## Bulk modulus and basal-plane phonon-limited resistivity at 300 K across a set of crystals that contain nickel

Below are the bulk modulus and basal-plane phonon-limited resistivity at 300 K of 7 crystals that contain nickel. All values were calculated with PBEsol using the unnamed code.

| crystal | structure | bulk modulus (GPa) | basal-plane phonon-limited resistivity at 300 K (μΩ cm) |
|---|---|---|---|
| TaAl3Ni2 | P4/mmm | 171.6 | 13.7 |
| ZrAlNi2 | P6_3/mmc | 162.7 | 20.6 |
| TaNiGe | P6_3mc | 187.8 | 148.2 |
| InNi3Sn2 | P6/mmm | 127.5 | 18.9 |
| BaNiCu2 | R3m | 64.9 | 9.0 |
| In2Ni3Sn | P-6m2 | 124.4 | 25.0 |
| Al3Ni2Ru | P4/mmm | 185.0 | 8.1 |

None of the other crystals reaches the basal-plane phonon-limited resistivity at 300 K of TaNiGe, which is 148.2 μΩ cm, and none goes below that of Al3Ni2Ru, which is 8.1 μΩ cm. The bulk modulus and the basal-plane phonon-limited resistivity at 300 K don't seem to be connected in any clear way here. The bulk modulus barely separates TaNiGe from Al3Ni2Ru, at 187.8 GPa and 185.0 GPa, while the basal-plane phonon-limited resistivity at 300 K does, at 148.2 μΩ cm and 8.1 μΩ cm.